### Band gap and volume per atom of crystals of space group Fm-3m

Using the unnamed code at the PBEsol level, we calculated the band gap and volume per atom of 17 crystals of space group Fm-3m. The values are listed below. As is usual for PBEsol, the calculated band gaps are likely to be smaller than measured ones. Whether all of these crystals can be made is not something this type of calculation can answer, and some exist only on paper.

```
crystal    band gap (eV)  volume per atom (Å³)
Cs2SnI6              0.0                 42.80
InSb3                0.0                 25.82
GaSb3                0.0                 24.25
WTe2                 0.0                 23.66
CsRb2MoF6            0.9                 21.69
Mg2Si                0.1                 21.10
Cs2GeF6              6.3                 19.95
Rb2GeF6              6.2                 17.27
HfVF6                3.4                 16.90
Cs2AlTlH6            0.8                 16.40
Zn6Mo                0.0                 15.54
CoW3                 0.0                 14.50
MnGa3                0.0                 14.16
Mn3Sb                0.0                 12.79
AlCu3                0.0                 11.99
Sr2NiMoO6            0.7                 11.89
FeNi3                0.0                 10.69
```

For this set of crystals, the volume per atom neither rises nor falls consistently with the band gap. The mean volume per atom is 25.21 Å³ among the 4 crystals that contain caesium and 16.97 Å³ among the remainder.